**Calculated Debye temperature and formation energy of crystals of space group Pnma**

Using UPET with PET-OMAD-S, we calculated the Debye temperature and formation energy of 7 crystals of space group Pnma. Here are the numbers. The mean atomic mass column is derived from the formula alone and is not part of the computed results.

```
crystal  elastic Debye temperature (K)  formation energy (eV/atom)  mean atomic mass (u)
PdGe                            293.84                      −0.518                    90
LiAgS                           204.87                      −0.613                    49
TiPtSi                          401.24                      −1.073                    90
HfPtSi                          340.36                      −1.168                   134
ZrPtSi                          385.54                      −1.236                   105
NaCaI3                          107.39                      −1.581                    89
BaZrS3                          293.70                      −1.890                    65
```

On the whole, the Debye temperature goes up with the mean atomic mass: where the mean atomic mass is higher, the Debye temperature is mostly higher too. For HfPtSi against TiPtSi it works the other way: the higher mean atomic mass belongs to HfPtSi (134 u against 90 u), but the Debye temperature of HfPtSi is lower (340.36 K against 401.24 K). PdGe and NaCaI3 have nearly the same mean atomic mass (90 u and 89 u), but clearly different Debye temperatures: 293.84 K for PdGe and 107.39 K for NaCaI3. The 3 crystals that contain platinum have a mean Debye temperature of 375.71 K, compared with 224.95 K for the others. The series TiPtSi 401.24 K, ZrPtSi 385.54 K, HfPtSi 340.36 K differs in one element only, taken further down the same group each time. The Debye temperature goes down at each step.